Computed values of maximum gap near the Fermi level, maximum atomic spin moment and substitution energy for point defects in crystals that contain germanium

The table lists the maximum gap near the Fermi level, maximum atomic spin moment and substitution energy of 7 point defects in crystals that contain germanium, calculated with PBE in VASP 6.6.1.

| crystal | crystal structure | defect | max. gap near the Fermi level (eV) | max. spin moment of an atom (μB) | substitution energy (eV) |
|---|---|---|---|---|---|
| Y2Ge2O7 | Fd-3m | Al-doped, cell of 44 atoms | 3.164 | 0.06 | -1.4 |
| Ge3N4 | Fd-3m | Al-doped, cell of 28 atoms | 1.905 | 0.07 | -1.1 |
| CdCu2GeS4 | Pmn2_1 | Cl-doped, cell of 32 atoms | 0.312 | 0.18 | 0.5 |
| GeSn2N4 | Pm | C-doped, cell of 28 atoms | 0.286 | 0.39 | 2.7 |
| ZnGeO3 | R-3 | Ag-doped, cell of 40 atoms | 1.022 | 0.42 | 3.7 |
| ScInSiGeO7 | P1 | N-doped, cell of 33 atoms | 1.723 | 0.56 | 4.7 |
| CrCuGe2O6 | R3 | Co-doped, cell of 40 atoms | 0.447 | 2.79 | 2.1 |

The substitution energy is highest for N-doped ScInSiGeO7, at 4.7 eV, and lowest for Al-doped Y2Ge2O7, at -1.4 eV. In general, the substitution energy is higher where the maximum atomic spin moment is larger. Co-doped CrCuGe2O6 and Ag-doped ZnGeO3 are one exception. Co-doped CrCuGe2O6 has the larger maximum atomic spin moment of the two, 2.79 μB compared with 0.42 μB, while its substitution energy, 2.1 eV, is lower than that of Ag-doped ZnGeO3, 3.7 eV. Only neutral defects are treated, and the energies assume that atoms are exchanged with the pure elements.